Calculated volume per atom and formation energy: crystals that contain zinc

Let me start with what is in the table: 11 crystals that contain zinc and their volume per atom and formation energy, each value from an unnamed-code calculation with r2SCAN+D4.

| crystal | structure | volume per atom (Å³) | formation energy (eV/atom) |
|---|---|---|---|
| ZnAlGaO4 | Imma | 9.786 | -2.50 |
| Zn2GaNO2 | Cmc2_1 | 11.590 | -1.34 |
| Zn2SeS | I-42d | 20.850 | -0.94 |
| ZnSb2 | Pa-3 | 24.610 | 0.14 |
| Zn3Cd2SeS4 | I-4m2 | 22.077 | -0.92 |
| Zn2Cd2SeS3 | R3m | 22.946 | -0.88 |
| Zn3CdSe4 | I-42m | 23.279 | -0.61 |
| ZnGa2CdCu2S6 | P1 | 19.543 | -0.80 |
| ZnCd3Se4 | I-42m | 24.313 | -0.59 |
| ZnCd5Te4Se2 | P3m1 | 31.539 | -0.59 |
| Zn8TeSe3S4 | Pm | 21.532 | -0.87 |

If we look down the volume per atom column, ZnCd5Te4Se2 has the largest volume per atom, 31.539 Å³, while ZnAlGaO4 has the smallest volume per atom, 9.786 Å³. Most of the time, the crystal with the higher formation energy is also the one with the larger volume per atom. One exception is ZnGa2CdCu2S6 against Zn3Cd2SeS4: ZnGa2CdCu2S6 has the higher formation energy (-0.80 eV/atom against -0.92 eV/atom), yet its volume per atom is smaller, 19.543 Å³ against 22.077 Å³. The 3 crystals that contain gallium have a mean volume per atom of 13.640 Å³, and the rest a mean of 23.893 Å³.